Using Quantum ESPRESSO with AM05, we obtained the volume per atom, density and band gap of 15 crystals of space group P3m1, listed below.

```
crystal     volume per atom (Å³)  density (g/cm³)  band gap (eV)
NbMoCN                      10.5            8.527          0.000
Zr2HfCN2                    12.0            9.271          0.000
ZrHf2C2N                    12.1           11.103          0.000
NbWC                        13.0           12.328          0.000
ZrSiC2                      13.2            4.516          0.878
InBPN                       13.6            5.193          0.000
ZrGeC2                      14.1            5.529          1.105
Ga2PN                       15.6            4.922          0.000
GaAlP2                      20.3            3.239          1.506
GaAlAs2                     22.9            4.469          0.908
MgZn3Se4                    23.4            4.761          1.446
Mg2Hg2SeS3                  25.1            5.167          0.492
Cd3HgSeS3                   26.1            5.671          0.312
Cd6TeS5                     26.4            5.048          0.000
In3SbAs2                    30.5            5.584          0.000
```

At the two ends of the density range sit NbWC, with 12.328 g/cm³, and GaAlP2, with 3.239 g/cm³. The band gap and the density broadly move in opposite directions: where the band gap is larger, the density is mostly lower. The trend does not hold for Cd3HgSeS3 and Ga2PN. Although Cd3HgSeS3 has the larger band gap (0.312 eV versus 0.000 eV), its density of 5.671 g/cm³ is higher than the 4.922 g/cm³ of Ga2PN. The mean density comes to 8.546 g/cm³ across the 6 crystals that contain carbon, and to 4.895 g/cm³ across the others. As is usual for AM05, the band gaps are expected to be smaller than measured.